**Table: density, lattice parameter a and Young's modulus for crystals of space group P6_3/mmc that contain selenium**

Here I collect 8 crystals of space group P6_3/mmc that contain selenium together with their density, lattice parameter a and Young's modulus. All values come from my own LDA calculations in SIESTA.

```
crystal  density (g/cm³)   a (Å)  Young's modulus (GPa)
WSe2                9.55  3.2672                    116
RuSe2               7.46  3.3778                     51
HfSe2               7.91  3.6061                     47
ZrSe2               5.72  3.6478                     40
InSe                5.66  3.9971                     43
ScInSe3             5.16  4.2771                     35
NaAuSe              7.70  4.4171                     39
CdSe                6.05  4.5726                     41
```

If I compare two crystals from the table, the one with the larger lattice parameter a more often than not has the lower Young's modulus. Not every pair fits. For CdSe and ScInSe3 the lattice parameter a is 4.5726 Å and 4.2771 Å, the Young's modulus 41 GPa and 35 GPa, so CdSe has the higher Young's modulus in spite of its larger lattice parameter a. Of the crystals in the table, WSe2 has the highest Young's modulus (116 GPa) and ScInSe3 the lowest (35 GPa).